The table below lists the minimum optical phonon frequency and shear modulus of 10 crystals that contain boron, calculated with PET-OMat-S in UPET 0.3.1.

| crystal | structure | min. optical phonon at Γ (cm⁻¹) | shear modulus (GPa) |
|---|---|---|---|
| Sc3CoBC3 | Cm | 199.2 | 100.65 |
| Zr2BC | R-3m | 178.0 | 98.45 |
| TaVB2 | R-3m | 225.2 | 145.05 |
| Pt2B | Pnnm | 73.4 | 51.76 |
| In3BP4 | Pm | 41.0 | 21.37 |
| Ta2B | Pbcn | 58.4 | 57.47 |
| Fe3NiB4 | Pm | 193.3 | 141.37 |
| AlGa2BAs4 | R3m | 51.6 | 42.61 |
| In2B2SbAs2P | Pmm2 | 46.2 | 33.22 |
| Sc3CoB2C2 | Imm2 | 183.2 | 86.11 |

Sorting the table by minimum optical phonon frequency shows the shear modulus generally increasing as well, with some exceptions. The tendency does not hold for Sc3CoBC3 and Fe3NiB4. The minimum optical phonon frequency is 199.2 cm⁻¹ for Sc3CoBC3 and 193.3 cm⁻¹ for Fe3NiB4, while the shear modulus is 100.65 GPa and 141.37 GPa respectively, so the shear modulus of Sc3CoBC3 is lower.

The 3 crystals that contain carbon have a mean minimum optical phonon frequency of 186.8 cm⁻¹, compared with 98.4 cm⁻¹ for the rest. At 225.2 cm⁻¹, the minimum optical phonon frequency of TaVB2 is the highest in the set. At the other end, In3BP4 has a minimum optical phonon frequency of 41.0 cm⁻¹.